### Maximum shift of a host atom and outward shift of the neighbours in silicon vacancies

The table below lists the maximum shift of a host atom and outward shift of the neighbours of 10 silicon vacancies, all calculated with PBE in VASP.

| crystal | crystal structure | defect | max. shift of a host atom (Å) | mean outward shift of neighbours (Å) |
|---|---|---|---|---|
| Si13Ge | R3m | Si vacancy (site 9 of 13), cell of 41 atoms | 0.56 | −0.255 |
| TaSiC2 | P3m1 | Si vacancy (site 1 of 2), cell of 31 atoms | 0.26 | 0.218 |
| WSi2 | I4/mmm | Si vacancy, cell of 26 atoms | 0.14 | −0.012 |
| MoSiC2 | R3m | Si vacancy, cell of 27 atoms | 0.33 | 0.305 |
| Ni2RuMo3Si3 | P3m1 | Si vacancy (next to 1 Ni and 3 Ru), cell of 35 atoms | 1.27 | −0.359 |
| CoNiSi2As2 | R3m | Si vacancy (next to 6 As, 3 Co and 1 Ni), cell of 23 atoms | 0.14 | −0.005 |
| W3Si5Ge | Fmm2 | Si vacancy (next to 3 Ge, 2 Si and 5 W), cell of 26 atoms | 0.21 | −0.018 |
| Si3Ge | R3 | Si vacancy (site 3 of 5), cell of 23 atoms | 0.38 | −0.286 |
| ZnSiN2 | P3m1 | Si vacancy, cell of 35 atoms | 1.39 | 1.393 |
| Si | C2/m | Si vacancy (site 2 of 4), cell of 47 atoms | 0.28 | −0.020 |

Knowing the maximum shift of a host atom of a crystal in this table does not allow a reliable guess at its outward shift of the neighbours. The values of outward shift of the neighbours span the interval between the Si vacancy in Ni2RuMo3Si3, at −0.359 Å, and the Si vacancy in ZnSiN2, at 1.393 Å.